**Calculated Young's modulus and lattice parameter a of crystals of space group P-43m that contain bismuth**

The table gives the Young's modulus and lattice parameter a of 8 crystals of space group P-43m that contain bismuth, all of which I computed at the PBEsol level using VASP.

\begin{tabular}{lrr}
\hline
crystal & Young's modulus (GPa) & a (Å) \\
\hline
In4BiP3 & 66 & 6.0867 \\
YSc3Ni4Bi4 & 146 & 6.2276 \\
AlGa3Bi4 & 54 & 6.3374 \\
Na3CaBiSe4 & 18 & 6.5615 \\
Li4Mg4BiAs3 & 78 & 6.3027 \\
Li4Mg4Bi3As & 63 & 6.5977 \\
Y3ScNi4Bi4 & 140 & 6.3393 \\
Si3Bi4 & 47 & 5.9739 \\
\hline
\end{tabular}

In these data, knowing the lattice parameter a of a crystal says little about its Young's modulus. The lattice parameter a ranges from 5.9739 Å for Si3Bi4 to 6.5977 Å for Li4Mg4Bi3As.